### Computed Poisson's ratio, elastic constant C11, Debye temperature and elastic constant C12 of crystals that contain selenium

The following table collects the calculated Poisson's ratio, elastic constant C11, Debye temperature and elastic constant C12 of 10 crystals that contain selenium. The calculations were carried out in CP2K 2026.2 at the revPBE+D3(BJ) level.

| crystal | Poisson's ratio | C11 (GPa) | elastic Debye temperature (K) | C12 (GPa) |
|---|---|---|---|---|
| Cd2SeS (P-4m2) | 0.3892 | 77.36 | 177 | 35.66 |
| Zn2SeS (P-4m2) | 0.3241 | 120.49 | 297 | 36.64 |
| Zn2Hg2SeS3 (P3m1) | 0.3676 | 79.90 | 197 | 48.61 |
| Cd2HgTe2Se (I-4m2) | 0.3835 | 66.42 | 140 | 31.16 |
| Cd3Hg2SeS4 (R3m) | 0.3982 | 79.14 | 163 | 48.46 |
| Cd2HgSe2S (I-4m2) | 0.3944 | 75.65 | 157 | 37.06 |
| AgSe3 (Im-3m) | 0.3576 | 137.17 | 236 | 55.01 |
| CdSe (zinc blende) | 0.3863 | 61.04 | 167 | 47.77 |
| Zn2Cd3SeS4 (R3m) | 0.3718 | 88.14 | 224 | 46.54 |
| Cd5TeSe4 (I-4m2) | 0.3869 | 69.76 | 157 | 32.56 |

The Debye temperature and the elastic constant C11 tend to rise together across the table. The tendency does not hold for CdSe and Cd2HgSe2S. With a Debye temperature of 167 K, CdSe exceeds Cd2HgSe2S (157 K), but the elastic constant C11 of CdSe, 61.04 GPa, is lower than that of Cd2HgSe2S, 75.65 GPa. With respect to the Debye temperature, the extremes are Zn2SeS at 297 K and Cd2HgTe2Se at 140 K. The 7 crystals that contain cadmium have a mean Debye temperature of 169 K. For the remaining crystals the mean is 243 K.